Calculated here with PET-OMat-S in UPET: defect formation energy and outward shift of the neighbours of 9 point defects in crystals that contain platinum, one row per crystal.

```
crystal     crystal structure                                                                   defect  defect formation energy (eV)  mean outward shift of neighbours (Å)
HfPtBi                   I4mm                                      Hf-on-Bi antisite, cell of 27 atoms                         -0.65                                 -0.09
Fe12PdPt3              I4/mmm                               Pt vacancy (site 1 of 2), cell of 31 atoms                          2.61                                 -0.07
AlCuPt2                P4/mmm                                             Cu vacancy, cell of 31 atoms                          1.05                                 -0.03
FeCoNiPt               P4/mmm                                             Co vacancy, cell of 31 atoms                          1.80                                 -0.02
TiPtSi                   Pnma                                      Pt-on-Si antisite, cell of 24 atoms                          1.41                                  0.03
Sc2Pt3Si2                Pbam                                      Pt-on-Si antisite, cell of 28 atoms                          1.24                                  0.04
Zr2TiPtSi4                 Pm  Pt-on-Si antisite (next to 2 Pt, 3 Si, 1 Ti and 4 Zr), cell of 32 atoms                         -0.97                                  0.05
BaPtSi3                  I4mm                                             Pt vacancy, cell of 24 atoms                          3.49                                  0.16
PtTe                     R-3m                                      Te-on-Pt antisite, cell of 28 atoms                          0.38                                  0.21
```

Of all entries, the Pt vacancy in BaPtSi3 comes out with the highest defect formation energy (3.49 eV) and the Pt-on-Si antisite in Zr2TiPtSi4 with the lowest defect formation energy (-0.97 eV). For this set, outward shift of the neighbours shows no obvious dependence on defect formation energy.

Neutral defects throughout, and the energies assume atoms are exchanged with the pure elements.